We calculated the density and mean nearest-neighbour distance of 12 crystals of space group P-3m1 with SevenNet-0+D3(BJ). The runs were done in SevenNet 0.13.0. The table shows the results. The calculations do not give the mean atomic mass. The formula does.

```
crystal	density (g/cm³)	mean atomic mass (u)	mean nearest-neighbour distance (Å)
BaSr2MgSn2O8	5.369	50.2	2.0827
ZrTiS4	3.716	44.6	2.4912
W2Se3S	9.060	106.1	2.4971
YScAl2O6	4.237	28.4	1.9247
Gd2O3	8.535	72.5	2.3103
YGa2InO6	5.984	43.9	2.0074
Ce2HfO6	8.225	61.6	2.2405
BaSr2MgGe2O8	5.147	43.6	1.9435
Ba3ZrPb2O9	7.424	70.8	2.3034
BaSr2MgSi2O8	4.672	37.2	1.8594
MgB2Cl8	2.017	30.0	1.9059
Hf2TiO6	9.028	55.6	2.1119
```

The mean atomic mass and the mean nearest-neighbour distance tend to rise together. A higher mean atomic mass mostly goes with a larger mean nearest-neighbour distance. Ce2HfO6 is an exception. Its mean atomic mass is higher than that of ZrTiS4 (61.6 u against 44.6 u). But its mean nearest-neighbour distance is smaller: 2.2405 Å against 2.4912 Å. BaSr2MgSi2O8 and YScAl2O6 are another exception. BaSr2MgSi2O8 has the higher mean atomic mass (37.2 u against 28.4 u), but its mean nearest-neighbour distance is smaller: 1.8594 Å against 1.9247 Å. Consider BaSr2MgSi2O8 1.8594 Å, BaSr2MgGe2O8 1.9435 Å, BaSr2MgSn2O8 2.0827 Å. One element goes down a group from each crystal to the next. The mean nearest-neighbour distance rises every time. The mean nearest-neighbour distance ranges from 1.8594 Å for BaSr2MgSi2O8 to 2.4971 Å for W2Se3S.